The table lists the volume per atom and density of states near the Fermi level of 8 crystals of space group I4/mmm, calculated with LDA in CP2K 2026.2.

```
crystal   volume per atom (Å³)  DOS within 0.2 eV of the Fermi level (states/eV per atom)
Ca                      40.112                                                      1.394
In2AgSn2                23.400                                                      0.394
Cd4PbS5                 20.499                                                      0.097
LaNi2Sn2                19.662                                                      0.779
LaNi2Ge2                16.407                                                      0.767
LaNi2Si2                15.504                                                      0.773
La2CuO4                 13.853                                                      0.168
TiSi2                   13.691                                                      0.779
```

- In terms of density of states near the Fermi level, Ca (1.394 states/eV per atom) and Cd4PbS5 (0.097 states/eV per atom) mark the two ends of the range.
- For these crystals, volume per atom and density of states near the Fermi level vary largely independently of one another.
- Although their volume per atom is almost equal, at 13.853 Å³ for La2CuO4 and 13.691 Å³ for TiSi2, the two differ markedly in density of states near the Fermi level: 0.168 states/eV per atom against 0.779 states/eV per atom.